For each of 13 films with (100) faces, the file records the density of states near the Fermi level and surface energy as calculated with LDA using the unnamed code.

| crystal | crystal structure | film | DOS within 0.2 eV of the Fermi level (states/eV per atom) | surface energy (J/m²) |
|---|---|---|---|---|
| SrLaCuO4(100) | I4mm | 7.6 Å | 0.3 | 1.20 |
| Ti5WC6(100) | C2/m | 19.2 Å | 0.3 | 2.04 |
| Al3GaIn2As6(100) | C2/m | 20.4 Å | 0.4 | 0.69 |
| Ni2SiGe(100) | P2_1 | 4.5 Å | 0.4 | 0.95 |
| NiGe(100) | Pnma | 10.5 Å | 0.4 | 2.20 |
| TiIrO4(100) | Cmmm | 12.7 Å | 0.5 | 1.70 |
| Nb2MoN3(100) | Cmcm | 8.8 Å | 0.6 | 2.93 |
| CoGe(100) | C2/m | 5.6 Å | 0.8 | 2.19 |
| Ir5Ru(100) | C2/m | 8.8 Å | 0.8 | 2.86 |
| TaRe(100) | Cmmm | 7.9 Å | 1.1 | 3.91 |
| TiAg(100) | P4/nmm | 5.7 Å | 1.1 | 1.99 |
| TaW(100) | Cmmm | 9.6 Å | 1.2 | 3.94 |
| TiW(100) | Cmmm | 7.8 Å | 1.2 | 2.98 |

TaW(100) has the highest surface energy of all entries, at 3.94 J/m². At the other end is Al3GaIn2As6(100), with 0.69 J/m². In most cases, the entries with a higher density of states near the Fermi level are also those with a higher surface energy. TiAg(100) and Nb2MoN3(100) go against this tendency. The density of states near the Fermi level of TiAg(100) is higher (1.1 states/eV per atom compared with 0.6 states/eV per atom), but its surface energy, at 1.99 J/m², is lower than the 2.93 J/m² of Nb2MoN3(100). The 3 crystals that contain tungsten have a mean surface energy of 2.99 J/m². For the remaining entries the mean is 2.06 J/m².